This table contains 12 crystals of space group P1 with their lattice parameter b and shear modulus, calculated with Stillinger-Weber in LAMMPS. The mean atomic mass is not a calculated result. It follows from the chemical formula.

```json
[
  {"crystal": "Zn2HgTe3", "b (Å)": 7.5719, "shear modulus (GPa)": 14.1, "mean atomic mass (u)": 119.0},
  {"crystal": "Hg4Te2SeS", "b (Å)": 7.6206, "shear modulus (GPa)": 16.5, "mean atomic mass (u)": 146.1},
  {"crystal": "Zn2CdHg3Te6", "b (Å)": 7.7562, "shear modulus (GPa)": 17.1, "mean atomic mass (u)": 134.2},
  {"crystal": "Zn2Cd3HgTe6", "b (Å)": 7.7705, "shear modulus (GPa)": 19.2, "mean atomic mass (u)": 119.5},
  {"crystal": "Hg4TeSeS2", "b (Å)": 8.5673, "shear modulus (GPa)": 19.5, "mean atomic mass (u)": 134.1},
  {"crystal": "ZnHg2SeS2", "b (Å)": 7.0813, "shear modulus (GPa)": 25.4, "mean atomic mass (u)": 101.6},
  {"crystal": "Zn4Cd8Te4Se5S3", "b (Å)": 8.4726, "shear modulus (GPa)": 29.1, "mean atomic mass (u)": 90.1},
  {"crystal": "Zn4Cd8Te4SeS7", "b (Å)": 8.3563, "shear modulus (GPa)": 31.1, "mean atomic mass (u)": 82.3},
  {"crystal": "Cd4TeSeS2", "b (Å)": 7.4086, "shear modulus (GPa)": 31.2, "mean atomic mass (u)": 90.0},
  {"crystal": "ZnCd2HgS4", "b (Å)": 7.7450, "shear modulus (GPa)": 32.5, "mean atomic mass (u)": 77.4},
  {"crystal": "Zn10TeSe3S6", "b (Å)": 8.8313, "shear modulus (GPa)": 33.9, "mean atomic mass (u)": 60.5},
  {"crystal": "Zn4TeSeS2", "b (Å)": 8.0300, "shear modulus (GPa)": 35.2, "mean atomic mass (u)": 66.5}
]
```

Shear modulus ranges from 14.1 GPa for Zn2HgTe3 to 35.2 GPa for Zn4TeSeS2. A higher shear modulus mostly goes with a lower mean atomic mass. Zn2CdHg3Te6 departs from the tendency relative to Zn2HgTe3: shear modulus 17.1 GPa against 14.1 GPa, mean atomic mass 134.2 u against 119.0 u. Its mean atomic mass is thus higher although its shear modulus is higher. For the 7 entries that contain mercury, the mean shear modulus is 20.6 GPa. It is 32.1 GPa for all other entries. Shear modulus decreases at every step down the group in the series Zn4TeSeS2 35.2 GPa, Cd4TeSeS2 31.2 GPa, Hg4TeSeS2 19.5 GPa.